## Phosphorus-doped crystals: calculated distance to the site's neighbours, substitution energy and change in volume per atom

Listed are 14 phosphorus-doped crystals with their distance to the site's neighbours, substitution energy and change in volume per atom, as calculated by MACE-MPA-0 in MACE 0.3.16.

| crystal | crystal structure | defect | mean distance to neighbours (Å) | substitution energy (eV) | change in volume (%) |
|---|---|---|---|---|---|
| C | diamond | P-doped, cell of 54 atoms | 1.69 | 3.83 | 2.660 |
| GeC7 | P-43m | P-doped, cell of 64 atoms | 1.70 | -2.89 | -0.769 |
| CdSiN2 | Pna2_1 | P-doped, cell of 32 atoms | 2.17 | 2.31 | 3.984 |
| BaTi2As2O | P4/mmm | P-doped, cell of 24 atoms | 2.27 | 4.65 | 3.633 |
| SnSiO4 | P2_1 | P-doped, cell of 24 atoms | 2.28 | 4.65 | -0.458 |
| Zn6SeS5 | P3m1 | P-doped, cell of 48 atoms | 2.30 | 1.55 | 0.381 |
| SrNb2PbO6 | P4/mmm | P-doped, cell of 30 atoms | 2.31 | 3.60 | 2.932 |
| Si5Ge2 | Imm2 | P-doped, cell of 28 atoms | 2.35 | -0.18 | -1.409 |
| Hf2W2C3 | R-3m | P-doped, cell of 28 atoms | 2.40 | 1.00 | 2.729 |
| Al4SbAs3 | R3m | P-doped, cell of 32 atoms | 2.41 | -0.17 | -0.773 |
| Ti2Pt2SiGe | P-4m2 | P-doped, cell of 24 atoms | 2.57 | 0.45 | -0.690 |
| ZrSeS | Imma | P-doped, cell of 24 atoms | 2.58 | 1.72 | -0.522 |
| InAs | zinc blende | P-doped, cell of 32 atoms | 2.60 | 0.02 | -0.766 |
| Pb4TeSe2S | Pmmm | P-doped, cell of 32 atoms | 2.96 | 1.70 | -0.511 |

The change in volume per atom and the substitution energy tend to rise together, with a larger change in volume per atom usually accompanied by a higher substitution energy. One departure from this is found for P-doped CdSiN2 compared with P-doped SnSiO4. The change in volume per atom is larger for P-doped CdSiN2 (3.984 % against -0.458 %), but the substitution energy is lower (2.31 eV against 4.65 eV). Averaged over the 3 crystals that contain germanium, the change in volume per atom is -0.956 %. For the remaining crystals the average is 1.208 %. For P-doped CdSiN2, a change in volume per atom of 3.984 % is obtained, the largest in the table. The smallest, -1.409 %, is obtained for P-doped Si5Ge2.

All defects are taken as neutral. Their energies refer to exchange of atoms with the pure elements.